### Net spin moment per atom and degree of spin polarisation near the Fermi level for a set of crystals that contain cobalt

For 15 crystals that contain cobalt, the table gives net spin moment per atom and degree of spin polarisation near the Fermi level. The values come from HSE06 calculations run in the unnamed code. The structures used here had earlier been relaxed with PBEsol. These results say nothing about whether every crystal here can be made. Some are known only on paper.

```
crystal        structure  net moment per atom (μB)  degree of spin polarisation (%)
Mn4Co3Pd          P4/mmm                     2.465                             61.8
Mn4Co3Ni          P4/mmm                     2.453                             58.5
Co3As              Pm-3n                     1.474                             45.2
MnAlCo2          Heusler                     1.322                             57.2
MnCoRhGe           F-43m                     1.294                             41.8
Co3Ni4Pt            P2/m                     1.176                             28.6
Co3Ni4Pd            P2/m                     1.159                              7.6
Co3Ni4Cu            P2/m                     1.110                             15.8
Cr2CoSe4            C2/m                     1.002                             87.8
AlGaCo2Cu2Ru2       P4mm                     0.622                             44.6
CaCoNiSn2          I-4m2                     0.331                              4.5
Sc2GaCo           P4/mmm                     0.276                              5.8
Sc2AlCo           P4/mmm                     0.275                              4.0
GaCo3Ge2          P6/mmm                     0.213                             20.5
Ti2Co             I4/mmm                     0.178                              5.3
```

Cr2CoSe4 and Sc2AlCo mark the two ends of the range in degree of spin polarisation near the Fermi level, with 87.8 % and 4.0 %. As a rule, the entries with a higher degree of spin polarisation near the Fermi level are also those with a larger net spin moment per atom. Cr2CoSe4 and Co3As go against this: Cr2CoSe4 has the higher degree of spin polarisation near the Fermi level of the two (87.8 % against 45.2 %), yet its net spin moment per atom is smaller, 1.002 μB against 1.474 μB. Split by whether they contain manganese, the crystals differ in mean degree of spin polarisation near the Fermi level: 54.8 % for those 4, 24.5 % for the others.